This table collects 14 crystals that contain cadmium together with their density and volume per atom. The values come from calculations with PBE, run in VASP. One column is different from the rest: the mean atomic mass follows from the formula and is not a calculated result.

| crystal | structure | mean atomic mass (u) | density (g/cm³) | volume per atom (Å³) |
|---|---|---|---|---|
| CdH3 | Cu3Au type | 29 | 5.64 | 8.5 |
| CdH | NiAs type | 57 | 6.95 | 13.6 |
| Be2CdS | P-6m2 | 41 | 4.65 | 14.5 |
| CdS | P4/mmm | 72 | 6.01 | 19.9 |
| BeCdS4 | P4/m | 42 | 3.46 | 20.0 |
| Mg2CdS3 | I-4m2 | 43 | 2.96 | 24.0 |
| Cd3SeS2 | P6/mmm | 80 | 5.39 | 24.7 |
| BeCd2Te3 | P-3m1 | 103 | 6.69 | 25.5 |
| Hf4Cd | Im-3m | 165 | 10.32 | 26.6 |
| ZnCdSe2 | P-4m2 | 84 | 5.24 | 26.6 |
| InCd3O | Pm-3m | 94 | 4.93 | 31.5 |
| Cd3O2 | Im-3m | 74 | 3.75 | 32.7 |
| Mg3CdTe4 | P3m1 | 87 | 4.13 | 35.0 |
| Cd3HgTe4 | P-4m2 | 131 | 5.97 | 36.5 |

Of all the crystals in the table, Cd3HgTe4 has the largest volume per atom, 36.5 Å³, and CdH3 has the smallest, 8.5 Å³. There is a tendency here: a higher mean atomic mass usually goes along with a larger volume per atom.

The trend is not followed by BeCd2Te3 and Cd3O2. The mean atomic mass of BeCd2Te3 is higher (103 u, against 74 u for Cd3O2), while the volume per atom of BeCd2Te3, at 25.5 Å³, is smaller than the 32.7 Å³ of Cd3O2. Likewise, Hf4Cd has a higher mean atomic mass than Mg3CdTe4 (165 u and 87 u), and still its volume per atom (26.6 Å³) is smaller than that of Mg3CdTe4 (35.0 Å³). The crystals that contain tellurium, 3 in all, have a mean volume per atom of 32.3 Å³, while the other crystals have a mean of 22.1 Å³.

One thing to know about PBE: it usually overestimates volumes slightly, and so it underestimates densities slightly.